# Calculated formation energy and lattice parameter a of crystals with the rutile structure

Using UPET at the PET-OMat-S level, we obtain the formation energy and lattice parameter a for 12 crystals with the rutile structure. The table below summarizes them.

| crystal | formation energy (eV/atom) | a (Å) |
|---|---|---|
| CaC2 | -0.0258 | 4.4058 |
| CaSi2 | 0.3501 | 5.6058 |
| CaH2 | -0.4677 | 5.0985 |
| Ru2N | 0.4185 | 4.9239 |
| FePb2 | 0.3714 | 6.6038 |
| Ti2N | -1.3665 | 4.9513 |
| CdCl2 | -1.2462 | 6.3448 |
| CoGe2 | -0.0818 | 5.7119 |
| Zr2N | -1.3053 | 5.4169 |
| LaH2 | -0.4136 | 4.9152 |
| Hf2N | -1.2974 | 5.3455 |
| CaGe2 | 0.0599 | 5.6831 |

Among these crystals, FePb2 has the largest lattice parameter a, 6.6038 Å, and CaC2 the smallest, 4.4058 Å. Across the table, the formation energy and the lattice parameter a vary without a recognizable pattern. The series CaC2 4.4058 Å, CaSi2 5.6058 Å, CaGe2 5.6831 Å changes only one element, moving down its group, and the lattice parameter a grows at each step.